**Crystals that contain manganese compared by net spin moments per atom**

Calculations with r2SCAN in the unnamed code give the net spin moments per atom shown here. The set holds 17 crystals that contain manganese. Before these calculations, the crystal structures had been relaxed with another method, PBE. Mean atomic mass needs no calculation. The formula alone gives it. Keep in mind one limit. These calculations cannot tell whether every crystal here can be made. Some of them exist only on paper.

| crystal | structure | net moment per atom (μB) | mean atomic mass (u) |
|---|---|---|---|
| MnFe5CoNi | P4/mmm | 2.47 | 56.5 |
| Mn5FeSn2 | Amm2 | 2.19 | 71.0 |
| MnAs | NiAs type | 1.71 | 64.9 |
| MnFe2Ni9 | Cmmm | 1.37 | 57.9 |
| MnCrAlSb | P2_1 | 1.26 | 63.9 |
| MnO2 | Fd-3m | 1.00 | 29.0 |
| Nb5Mn5Si6 | P31m | 0.83 | 56.7 |
| Li2Mn3NiO8 | R-3m | 0.79 | 26.1 |
| Na2MgMn3O8 | R-3m | 0.64 | 25.9 |
| Mn3NiSb3As5 | Pm | 0.50 | 80.3 |
| BaMnPbBi | Imm2 | 0.02 | 152.1 |
| Mn3SnN | R-3m | 0.00 | 59.5 |
| Mn3SnC | R-3m | 0.00 | 59.1 |
| Mn2CoO3 | P-3m1 | 0.00 | 36.1 |
| MnF2 | rutile | 0.00 | 31.0 |
| Mn3SnP | R-3m | 0.00 | 62.9 |
| Mn3SnAs | R-3m | 0.00 | 71.7 |

- MnCrAlSb and Mn3SnP have nearly the same mean atomic mass, 63.9 u and 62.9 u. Their net spin moment per atom differs clearly: 1.26 μB against 0.00 μB.
- No clear link between mean atomic mass and net spin moment per atom appears here.
- Group the crystals by whether they contain iron. There are 3 that do, with a mean net spin moment per atom of 2.01 μB. The others have a mean of 0.48 μB.